Computed energy of the first bright exciton and exciton binding energy of crystals that contain sulfur

Listed are 8 crystals that contain sulfur with their energy of the first bright exciton and exciton binding energy, as calculated in VASP 6.6.1 with HSE06+BSE. The structures used here came from an earlier relaxation with HSE06+D3. The mean atomic mass needed no calculation beyond the formula.

```
crystal  structure  first bright exciton (eV)  binding energy of the lowest direct exciton (eV)  mean atomic mass (u)
H4CSN2      P2_1/c                        4.7                                               2.4                   9.5
H4CSN2     P-42_1m                        4.1                                               2.5                   9.5
CS2           Pnma                        3.4                                               3.1                  25.4
CS2           Pbcn                        3.3                                               2.8                  25.4
CS14          R-3m                        2.8                                               1.8                  30.7
AlS       P6_3/mmc                        2.8                                               0.5                  29.5
HfS2     CdI2 type                        2.5                                               0.3                  80.9
ZrS2     CdI2 type                        2.2                                               0.3                  51.8
```

On the whole, a larger exciton binding energy went with a higher energy of the first bright exciton in this table. The comparison of CS2 (Pnma) with H4CSN2 (P2_1/c) ran the other way. With 3.1 eV against 2.4 eV, CS2 (Pnma) had the larger exciton binding energy, yet its energy of the first bright exciton of 3.4 eV was lower than the 4.7 eV of H4CSN2 (P2_1/c). Averaged over the 5 crystals that contain carbon, the exciton binding energy was 2.5 eV. For the rest it was 0.4 eV.